### Volume per atom and density of crystals of space group P-3m1 that contain oxygen

For 17 crystals of space group P-3m1 that contain oxygen, the table gives the volume per atom and density. These are calculated values, obtained with PET-OMat-S in UPET. Unlike the other columns, the mean atomic mass needs no calculation of this kind, since the formula alone fixes it.

| crystal | mean atomic mass (u) | volume per atom (Å³) | density (g/cm³) |
|---|---|---|---|
| ZrHf2O6 | 60.5 | 10.969 | 9.15 |
| Ho2SeO2 | 88.2 | 17.242 | 8.49 |
| Eu2O3 | 70.4 | 14.859 | 7.87 |
| BaSr2Hf3O9 | 66.1 | 14.390 | 7.63 |
| Ce2O3 | 65.6 | 15.446 | 7.06 |
| ReW2O9 | 58.2 | 14.159 | 6.82 |
| SrLa2Sn3O9 | 57.7 | 15.167 | 6.32 |
| Ti3SbO2 | 49.6 | 13.087 | 6.29 |
| LaAl2BiO6 | 49.8 | 13.476 | 6.13 |
| CdCu2SnO4 | 52.8 | 15.105 | 5.80 |
| Ba3SrMn4O12 | 45.6 | 13.128 | 5.76 |
| WMo2O9 | 43.3 | 14.040 | 5.12 |
| ScMn2InO6 | 36.6 | 11.871 | 5.11 |
| CsAg3O2 | 81.4 | 27.581 | 4.90 |
| Mg2ZnO3 | 27.0 | 9.831 | 4.56 |
| YScAl2O6 | 28.4 | 11.305 | 4.17 |
| Li2ZnO2 | 22.3 | 8.957 | 4.13 |

Crystals with a higher density mostly have a higher mean atomic mass as well. SrLa2Sn3O9 and CsAg3O2 go against the tendency. Although the density of SrLa2Sn3O9 is higher (6.32 g/cm³ versus 4.90 g/cm³), its mean atomic mass is lower than that of CsAg3O2 (57.7 u versus 81.4 u). The heavier atoms of CsAg3O2 would raise its density, yet CsAg3O2 is still less dense than SrLa2Sn3O9. This follows entirely from the larger volume per atom of CsAg3O2: 27.581 Å³, against 15.167 Å³ for SrLa2Sn3O9. Of all the crystals in the table, ZrHf2O6 has the highest density, 9.15 g/cm³, and Li2ZnO2 the lowest, 4.13 g/cm³.